### Calculated volume per atom and Poisson's ratio of crystals that contain chromium

Listed here are 18 crystals that contain chromium together with their volume per atom and Poisson's ratio, as calculated in UPET at the PET-OMat-S level.

| crystal | structure | volume per atom (Å³) | Poisson's ratio |
|---|---|---|---|
| CaCr4CoO8 | F-43m | 11.609 | 0.34 |
| CrPbO2 | P4/mmm | 14.991 | 0.33 |
| VCr3N4 | Pmmm | 8.758 | 0.33 |
| Cr3NiC4 | Pmmm | 8.438 | 0.32 |
| HfCrC | P3m1 | 12.983 | 0.32 |
| Cr2WMoN2 | P4mm | 10.682 | 0.31 |
| TiV2Cr2N5 | C2/m | 8.932 | 0.30 |
| NbCr2MoN2 | P4mm | 10.994 | 0.30 |
| TaCrP2 | Imm2 | 14.386 | 0.29 |
| ThCr2Si2 | I4/mmm | 17.204 | 0.29 |
| VCrTe3 | R-3 | 24.658 | 0.29 |
| CrNi5 | Cmmm | 10.860 | 0.28 |
| NbCr3C4 | C2/m | 9.403 | 0.26 |
| Hf2Cr3N5 | I4/mmm | 10.280 | 0.26 |
| CrWPN | P3m1 | 11.364 | 0.25 |
| ZrTi3CrN5 | Cm | 10.051 | 0.25 |
| NbCr2AlS6 | R3 | 17.947 | 0.23 |
| TiCrAlC | P6_3mc | 12.460 | 0.19 |

CaCr4CoO8 has the highest Poisson's ratio in the table, at 0.34, while TiCrAlC has the lowest, at 0.19. In this table there is no clear relation between the volume per atom and the Poisson's ratio. Not all of these crystals need be possible to make. Calculations like these do not decide that, and some exist only on paper.